### Data for crystals of space group R3m: calculated elastic constant C13 and band gap

Listed here are 11 crystals of space group R3m with their elastic constant C13 and band gap. These are calculated values, obtained with r2SCAN+D3(BJ) in the unnamed plane-wave code, not measurements.

| crystal | C13 (GPa) | band gap (eV) |
|---|---|---|
| SeCO | 1 | 4.3 |
| TeCO | 2 | 3.1 |
| Al2TeSe | 8 | 1.3 |
| Ga2TeSe | 10 | 0.9 |
| GaSe | 10 | 1.5 |
| In2TeSe | 11 | 0.6 |
| In2AsP | 37 | 0.5 |
| Zn2Hg2TeSe2S | 39 | 0.2 |
| Al2AsP | 43 | 1.7 |
| Sc3ZnGaCdO8 | 108 | 3.3 |
| ZnGaIn3CdO8 | 109 | 1.8 |

Knowing the elastic constant C13 of a crystal here tells one little about its band gap. The highest elastic constant C13 in the table belongs to ZnGaIn3CdO8 (109 GPa). The lowest elastic constant C13 belongs to SeCO (1 GPa). Calculations of this kind do not show whether all of these crystals can be made. Some of them exist only on paper.